## Calculated median optical transition energy, onset of strong absorption, refractive index at 193 nm and reflectance at 589 nm for crystals of three elements

Using VASP 6.6.1, the median optical transition energy, onset of strong absorption, refractive index at 193 nm and reflectance at 589 nm of the 8 crystals of three elements collected in this table were computed with r2SCAN (shifted to the HSE06 gap).

\begin{tabular}{lrrrrr}
\hline
crystal & structure & median optical transition energy (eV) & onset of absorption above 10 per μm (eV) & refractive index at 193 nm & reflectance at 589 nm (\%) \\
\hline
SrSiO3 & cubic perovskite & 13.70 & 8.342 & 2.07 & 9.20 \\
SrBi2O6 & P-31m & 8.69 & 3.489 & 2.01 & 12.38 \\
CsPbI3 & Cmcm & 5.48 & 3.298 & 1.44 & 15.65 \\
TiNiO3 & R-3 & 8.21 & 4.326 & 2.28 & 15.88 \\
Mn3WO6 & R-3 & 7.30 & 2.724 & 2.40 & 18.88 \\
Si2PN3 & P2\_1 & 7.66 & 3.837 & 3.02 & 20.23 \\
PbTiO3 & cubic perovskite & 6.62 & 3.822 & 2.65 & 21.52 \\
CdSiAs2 & I-42d & 4.24 & 2.466 & 1.67 & 34.88 \\
\hline
\end{tabular}

Crystals with a higher median optical transition energy tend to have a higher onset of strong absorption as well. An exception is SrBi2O6: its median optical transition energy (8.69 eV) is higher than that of Si2PN3 (7.66 eV), yet its onset of strong absorption, 3.489 eV, is lower than that of Si2PN3 (3.837 eV). Of all entries, CdSiAs2 has the lowest onset of strong absorption at 2.466 eV, whereas SrSiO3 reaches 8.342 eV, the highest onset of strong absorption listed.